This data set lists the band gap and volume per atom of 14 crystals that contain sulfur. All values were calculated with r2SCAN in GPAW 26.7.0.

| crystal | band gap (eV) | volume per atom (Å³) |
|---|---|---|
| Sn8Pb2Te8SeS (Cmmm) | 0.000 | 31.413 |
| Ga2In6Te7S (Amm2) | 0.168 | 30.996 |
| AlAgTeS (Pmm2) | 0.298 | 25.338 |
| Sn2PbS3 (P-3m1) | 0.000 | 25.151 |
| GeAs2Te2S2 (Imm2) | 0.000 | 25.122 |
| Al4Te3S (Pm-3m) | 0.000 | 23.185 |
| CuHgSeS (P3m1) | 0.000 | 23.034 |
| NaGaS2 (I-42d) | 3.238 | 22.934 |
| Mg2Zn2SeS3 (P3m1) | 2.452 | 21.846 |
| TaS4 (P4/mcc) | 0.000 | 18.905 |
| MgS (rock salt) | 3.486 | 17.614 |
| IrS2 (rutile) | 0.000 | 17.532 |
| PdPtS2 (P-3m1) | 0.000 | 16.624 |
| Hf2SN2 (P-3m1) | 1.177 | 14.248 |

Across the set, volume per atom ranges from 14.248 Å³ for Hf2SN2 to 31.413 Å³ for Sn8Pb2Te8SeS. No consistent link between volume per atom and band gap is apparent in these data. Averaged over the 5 entries that contain tellurium, the volume per atom is 27.211 Å³, compared with 19.765 Å³ for the rest.